Calculated density and Fermi velocity of crystals of space group P3m1

The density and Fermi velocity given here for 14 crystals of space group P3m1 come from rev-vdW-DF2 calculations in VASP.

<table>
<tr><th>crystal</th><th>density (g/cm³)</th><th>mean Fermi velocity (×10⁵ m/s)</th></tr>
<tr><td>HfTeSe</td><td>7.780</td><td>3.86</td></tr>
<tr><td>ZrTeSe</td><td>5.973</td><td>3.92</td></tr>
<tr><td>CuAg2Ru</td><td>10.595</td><td>4.00</td></tr>
<tr><td>AlTlPN</td><td>6.475</td><td>5.10</td></tr>
<tr><td>PdTeSe</td><td>7.818</td><td>5.80</td></tr>
<tr><td>HfTeO</td><td>9.028</td><td>3.15</td></tr>
<tr><td>TiTeSe</td><td>5.832</td><td>3.49</td></tr>
<tr><td>AlCuAg2</td><td>8.189</td><td>8.82</td></tr>
<tr><td>TaInPI</td><td>7.216</td><td>2.67</td></tr>
<tr><td>Fe2PBr</td><td>4.921</td><td>0.79</td></tr>
<tr><td>Co2PBr</td><td>5.255</td><td>2.49</td></tr>
<tr><td>AlSbPN</td><td>4.130</td><td>5.36</td></tr>
<tr><td>GaBAsN</td><td>4.945</td><td>9.89</td></tr>
<tr><td>SiBiI</td><td>6.657</td><td>5.47</td></tr>
</table>

No clear link between Fermi velocity and density appears here. The highest Fermi velocity belongs to GaBAsN (9.89 ×10⁵ m/s), the lowest Fermi velocity to Fe2PBr (0.79 ×10⁵ m/s). These calculations say nothing about whether every crystal listed can be made. Some of them exist only on paper.